Volume per atom and formation energy of crystals that contain dysprosium

For 13 crystals that contain dysprosium, we calculated the volume per atom and formation energy. The calculations used PBE and were carried out in VASP. The calculations did not produce the mean atomic mass. It follows from the formula of each crystal.

| crystal | mean atomic mass (u) | volume per atom (Å³) | formation energy (eV/atom) |
|---|---|---|---|
| DyV8As5 (Pmmn) | 67.5 | 15.6 | -0.459 |
| Dy3V4Ni9C2 (P6/mmm) | 69.1 | 13.4 | -0.133 |
| DyNi5Sn (P6_3/mmc) | 82.1 | 14.3 | -0.370 |
| Dy2Tm2Ni4Sn7 (I4/mmm) | 115.2 | 20.6 | -0.511 |
| Dy6Y4Zn3Fe (P6_3/mmc) | 113.0 | 26.1 | -0.169 |
| Dy3Fe6Sn2 (Im-3m) | 96.4 | 17.8 | -0.122 |
| DyMnGe (Pnma) | 96.7 | 19.3 | -0.530 |
| DyTiCo11 (Imm2) | 66.0 | 12.4 | -0.138 |
| K4DyNi2Se6 (C2) | 70.0 | 29.1 | -1.119 |
| Dy2Ti3Ni7 (P-3m1) | 73.3 | 14.6 | -0.279 |
| Dy3Mn2B3C3 (P6_3/m) | 60.5 | 13.3 | -0.401 |
| Dy4CrCd (F-43m) | 135.7 | 26.7 | 0.040 |
| Dy7Co3B8 (P6/mmm) | 77.8 | 14.6 | -0.229 |

- The volume per atom is largest for K4DyNi2Se6 (29.1 Å³) and smallest for DyTiCo11 (12.4 Å³).
- There is a clear tendency here. The mean atomic mass is usually higher when the volume per atom is larger.
- Compare K4DyNi2Se6 with Dy3Fe6Sn2. The volume per atom is 29.1 Å³ for K4DyNi2Se6 and 17.8 Å³ for Dy3Fe6Sn2. The mean atomic mass is 70.0 u for K4DyNi2Se6 and 96.4 u for Dy3Fe6Sn2. So K4DyNi2Se6 has the larger volume per atom but the lower mean atomic mass.